Computed lattice parameter a and density for crystals with the antifluorite structure

For 16 crystals with the antifluorite structure, we calculated the lattice parameter a and density with PBE, using VASP, and the results are collected in the table below.

```
crystal  a (Å)  density (g/cm³)
Sr2Os    7.257              6.4
Y2Te     7.176              5.5
Dy2Ti    7.138              6.8
Sb2Se    7.002              6.2
Al2Cl    6.965              1.8
Mg2Hf    6.941              4.5
Sr2C     6.756              4.0
Ga2S     6.702              3.8
As2Se    6.542              5.4
Ta2Ag    6.280             12.6
Ag2Pt    6.276             11.1
Ag2Pd    6.249              8.8
Cu2W     5.791             10.6
Hf2C     5.706             13.2
Al2H     5.499              2.2
Li2O     4.613              2.0
```

Within this table, the lattice parameter a and the density show no clear relation to each other. Of all the entries, Sr2Os reaches the largest lattice parameter a, 7.257 Å, whereas Li2O shows the smallest, 4.613 Å.

Calculations with PBE generally yield slightly larger volumes than measurement, and correspondingly slightly lower densities.